# Crystals that contain zirconium: density and mean nearest-neighbour distance

Listed here are 15 crystals that contain zirconium together with their density and mean nearest-neighbour distance. The values were computed with PET-OMat-S in UPET.

| crystal | density (g/cm³) | mean nearest-neighbour distance (Å) |
|---|---|---|
| ZrHf3Si2Ge2 (Pmm2) | 9.306 | 2.73 |
| Zr3TiO8 (C222) | 4.486 | 2.03 |
| ZrTi3O8 (Immm) | 4.450 | 1.98 |
| ZrHfO4 (I4_1/a) | 8.103 | 2.06 |
| ZrTi2MoC4 (C2/m) | 6.323 | 2.18 |
| ZrHfNb4 (F-43m) | 8.795 | 2.94 |
| Zr3HfN4 (Cmmm) | 8.776 | 2.27 |
| ZrHfTaNb2N5 (Imm2) | 10.354 | 2.22 |
| ZrSiSnC (Pmm2) | 5.508 | 2.19 |
| ZrSn3O8 (P-4m2) | 5.549 | 2.08 |
| ZrTiO4 (Cmmm) | 4.732 | 2.01 |
| Zr6FeTe2 (P-62m) | 7.438 | 2.82 |
| ZrSiO4 (Imm2) | 2.089 | 1.71 |
| Sr3ZrHfTiO9 (Amm2) | 5.859 | 2.15 |
| ZrCo6Si3Ge3 (P-6m2) | 7.518 | 2.40 |

In general, the mean nearest-neighbour distance is larger where the density is higher. An exception is found in ZrHfO4 and ZrSiSnC: the density of ZrHfO4 is higher (8.103 g/cm³ against 5.508 g/cm³), but its mean nearest-neighbour distance of 2.06 Å is smaller than the 2.19 Å of ZrSiSnC.